### Overview of mean nearest-neighbour distance and surface energy for films that contain copper

You'll find 9 films that contain copper listed below together with their mean nearest-neighbour distance and surface energy, each calculated with PET-MAD-S 1.6 using UPET.

| crystal | crystal structure | film | mean nearest-neighbour distance (Å) | surface energy (J/m²) |
|---|---|---|---|---|
| Cu3Si(100) | I4/mmm | 7.2 Å | 2.4512 | 1.5 |
| Al2NiCu(110) | P4/mmm | 6.2 Å | 2.4701 | 1.4 |
| In4CuAu(100) | I422 | 13.6 Å | 2.7610 | 0.6 |
| Cu2GeSe3(010) | Imm2 | 11.9 Å | 2.3482 | 0.3 |
| CuTe(110) | rock salt | 5.7 Å | 2.6316 | 0.5 |
| AlCuS2(110) | I-42d | 5.7 Å | 2.2091 | 0.6 |
| MnCu(10-10) | R-3m | 5.6 Å | 2.3119 | 2.4 |
| Al4Cu(001) | Immm | 14.0 Å | 2.6906 | 1.2 |
| ZnCu6(11-20) | R-3m | 6.4 Å | 2.4482 | 1.7 |

I can't see any clear relation between mean nearest-neighbour distance and surface energy in this table. Of all the crystals here, In4CuAu(100) has the largest mean nearest-neighbour distance (2.7610 Å) and AlCuS2(110) the smallest (2.2091 Å).